For this screening we calculated the volume per atom and formation energy of 12 crystals of space group P-1 that contain oxygen using PBE+U as implemented in VASP, and the results are collected in the table.

\begin{tabular}{lrr}
\hline
crystal & volume per atom (Å³) & formation energy (eV/atom) \\
\hline
V2NiTe2O10 & 12.30 & -1.858 \\
K3Mn2FeO6 & 16.59 & -1.879 \\
K2Ni3Si5O14 & 12.12 & -2.588 \\
KCoSi3O8 & 15.03 & -2.781 \\
ScNbVO6 & 11.13 & -3.094 \\
Rb4Co2NiO6 & 19.16 & -1.453 \\
Li3FeB3O7 & 10.01 & -2.554 \\
Rb2Fe2P2O9 & 18.45 & -2.393 \\
FeCo4O5 & 9.96 & -1.304 \\
MgNi6O8 & 13.01 & -1.105 \\
Fe3WO6 & 11.98 & -1.810 \\
V3Cd2NiO8 & 12.23 & -2.038 \\
\hline
\end{tabular}

The largest volume per atom belongs to Rb4Co2NiO6 and the smallest volume per atom to FeCo4O5, with 19.16 Å³ and 9.96 Å³ respectively. In this table, the formation energy and the volume per atom show no clear relation to each other. Close in formation energy (-1.858 eV/atom and -1.879 eV/atom), V2NiTe2O10 and K3Mn2FeO6 still end up well apart in volume per atom (12.30 Å³ and 16.59 Å³).

Whether all of these crystals can be made is not something calculations of this kind can answer. Some exist only on paper.